Below are calculated values for 9 crystals of space group R3m that contain sulfur. The table gives the mean nearest-neighbour distance and band gap, computed with PBEsol in VASP 6.6.1. The calculations do not give the mean atomic mass. It is derived from the formula of each crystal.

```
crystal      mean atomic mass (u)  mean nearest-neighbour distance (Å)  band gap (eV)
Hf4Te3SeS4                  108.7                                2.619          0.000
ZnIn4As4S                    85.6                                2.547          0.000
KTaS3                        63.2                                2.508          0.213
CdGe3S4                      57.3                                2.522          0.000
Be5Hg2TeS6                   54.7                                2.190          0.000
MgZn4S5                      44.6                                2.330          2.179
LiSbSO                       44.2                                2.421          1.418
Zn2Be3Cd2S7                  43.4                                2.205          1.734
CaMnS2                       39.8                                2.446          0.771
```

Crystals with a higher mean atomic mass mostly have a smaller band gap. An exception to the trend: MgZn4S5 has a higher mean atomic mass than CaMnS2 (44.6 u against 39.8 u), but a larger band gap (2.179 eV against 0.771 eV). Of the crystals in the table, 3 contain zinc. They average 1.304 eV in band gap. The remaining crystals average 0.400 eV.